# Values of substitution energy and distance to the site's neighbours for a set of point defects in crystals that contain selenium

Here are 9 point defects in crystals that contain selenium with their substitution energy and distance to the site's neighbours, calculated with PBEsol using the unnamed plane-wave code.

```
crystal     crystal structure                            defect  substitution energy (eV)  mean distance to neighbours (Å)
MgSe                 wurtzite         P-doped, cell of 48 atoms                      3.02                            2.541
CoSe                NiAs type        Sb-doped, cell of 36 atoms                      2.74                            2.657
CdSe                rock salt        As-doped, cell of 54 atoms                      1.59                            2.784
Pb2TeSe                   P-1        As-doped, cell of 32 atoms                      1.49                            2.989
TaSeS                       –  P-doped, sheet, cell of 36 atoms                      1.42                            2.443
TiPtTeSe3                   –  P-doped, sheet, cell of 36 atoms                      0.74                            2.473
Ga2Se2S                  Imm2        Te-doped, cell of 45 atoms                      0.62                            2.611
Ga2AgAsSe2              I-4m2        Zn-doped, cell of 30 atoms                      0.38                            2.436
PdSe2                    Pa-3        Mn-doped, cell of 24 atoms                     -0.45                            2.371
```

Broadly speaking, a crystal with a higher substitution energy also has a larger distance to the site's neighbours, but the pattern is not strict. P-doped MgSe doesn't follow this. Its substitution energy is higher than that of As-doped Pb2TeSe (3.02 eV against 1.49 eV), yet its distance to the site's neighbours, 2.541 Å, is smaller than the 2.989 Å of As-doped Pb2TeSe. The largest distance to the site's neighbours belongs to As-doped Pb2TeSe (2.989 Å), while Mn-doped PdSe2 has the smallest (2.371 Å).